Values of minimum optical phonon frequency, formation energy, maximum zone-centre phonon frequency without LO shift and mean nearest-neighbour distance in crystals that contain tantalum

Using the unnamed code and r2SCAN+D3(BJ)-ATM, we obtained the minimum optical phonon frequency, formation energy, maximum zone-centre phonon frequency without LO shift and mean nearest-neighbour distance of 12 crystals that contain tantalum, listed in the table that follows.

```
crystal     structure  min. optical phonon at Γ (cm⁻¹)  formation energy (eV/atom)  max. phonon at Γ, no LO shift (cm⁻¹)  mean nearest-neighbour distance (Å)
TaPBr8           P2/m                             -106                     -0.8339                                259.23                                2.482
TaCuAg2Te4      P-42m                               39                     -0.2594                                209.76                                2.624
Sr2TaAlO6       Fm-3m                               44                     -3.4182                                875.53                                2.083
TaMoS4          P-6m2                               24                     -1.1533                                454.49                                2.435
TaBiBr8          P2/m                              -25                     -1.0730                                250.92                                2.577
Ta2S5            C2/c                               48                     -1.0032                                464.14                                2.305
LuTaSi2O8       I-4m2                              126                     -3.2572                               1077.92                                1.707
LiTaS3            R3c                               55                     -1.2240                                468.23                                2.362
K2TaBiO6        Fm-3m                               91                     -2.1170                                848.46                                2.167
TaPO4            Cmcm                             -206                     -2.3604                               1082.33                                1.625
YTaSi2O8        I-4m2                              119                     -3.2526                               1076.20                                1.713
K2TaNbO6        Fm-3m                             -128                     -2.8811                                918.57                                2.157
```

Of all the entries, TaCuAg2Te4 reaches the largest mean nearest-neighbour distance (2.624 Å), while TaPO4 has the smallest mean nearest-neighbour distance (1.625 Å). As a rule, though not a strict one, the mean nearest-neighbour distance decreases as the maximum zone-centre phonon frequency without LO shift increases. One departure concerns LiTaS3 and Ta2S5. With 468.23 cm⁻¹, LiTaS3 has a higher maximum zone-centre phonon frequency without LO shift than Ta2S5 with 464.14 cm⁻¹, but its mean nearest-neighbour distance is larger: 2.362 Å compared with 2.305 Å. The phonon frequencies in the table follow the usual convention, with imaginary frequencies given a negative sign. A structure with such a frequency is not stable in this form.